### Survey of crystals of four elements: longitudinal speed of sound and density

Calculations with r2SCAN in the unnamed code give the longitudinal speed of sound and density of the 11 crystals of four elements listed below.

| crystal | structure | longitudinal speed of sound (km/s) | density (g/cm³) |
|---|---|---|---|
| AlIn2Fe3Co6 | Immm | 5.8 | 8.6 |
| TaW2MoC4 | Pmm2 | 7.1 | 13.5 |
| MnCoRhGe | F-43m | 5.7 | 9.4 |
| CuAgSi4P6 | Cm | 7.0 | 3.5 |
| InCuSeS | Cc | 4.4 | 5.3 |
| MnCoIrGe | F-43m | 5.2 | 12.1 |
| Ti4Fe8Sn3C | Pm-3m | 6.5 | 8.3 |
| Y2Sc5AlN8 | P4/mmm | 9.2 | 4.7 |
| Ga2InAs2P | P3m1 | 4.9 | 5.1 |
| AlGaPN | P222_1 | 7.6 | 3.9 |
| ZrHf2C2N | P3m1 | 6.9 | 10.9 |

No clear connection between the density and the longitudinal speed of sound appears among these crystals. The 3 crystals that contain nitrogen have a mean longitudinal speed of sound of 7.9 km/s, the others one of 5.8 km/s. Of all entries, Y2Sc5AlN8 shows the highest longitudinal speed of sound and InCuSeS the lowest longitudinal speed of sound.